### Table of calculated density of states near the Fermi level and degree of spin polarisation near the Fermi level: crystals of space group Imm2

This table gives calculated values, not measured ones: the density of states near the Fermi level and degree of spin polarisation near the Fermi level of 11 crystals of space group Imm2, obtained with PBE in CP2K. The calculations do not produce the mean atomic mass. It comes directly from the chemical formula. These results do not establish that every crystal listed can be synthesised. Some are known only as calculated structures.

```
crystal	mean atomic mass (u)	DOS within 0.2 eV of the Fermi level (states/eV per atom)	degree of spin polarisation (%)
Zn2CrTe3	94	0.4	100
TiVO4	27	0.4	98
Sr2RhS2O2	53	0.4	53
VW3Si5	83	0.5	46
MnCrTe2	91	0.5	45
SrRu2PbO6	59	0.5	38
MnCrSe2	66	0.5	38
CaRu2PbO6	55	0.6	34
CrFeTe2	91	0.8	27
TiVP2	40	0.9	21
MnCrS2	43	0.5	17
```

Of all entries, Zn2CrTe3 reaches the highest degree of spin polarisation near the Fermi level (100 %), while MnCrS2 shows the lowest (17 %). Ranking the crystals by density of states near the Fermi level and by degree of spin polarisation near the Fermi level gives broadly opposite orders, with a higher density of states near the Fermi level usually meaning a lower degree of spin polarisation near the Fermi level. CaRu2PbO6 departs from this tendency: its density of states near the Fermi level is higher than that of MnCrS2 (0.6 states/eV per atom against 0.5 states/eV per atom), yet its degree of spin polarisation near the Fermi level is higher (34 % against 17 %). Replacing one element by the next heavier one in its group raises the degree of spin polarisation near the Fermi level at each step: MnCrS2 17 %, MnCrSe2 38 %, MnCrTe2 45 %.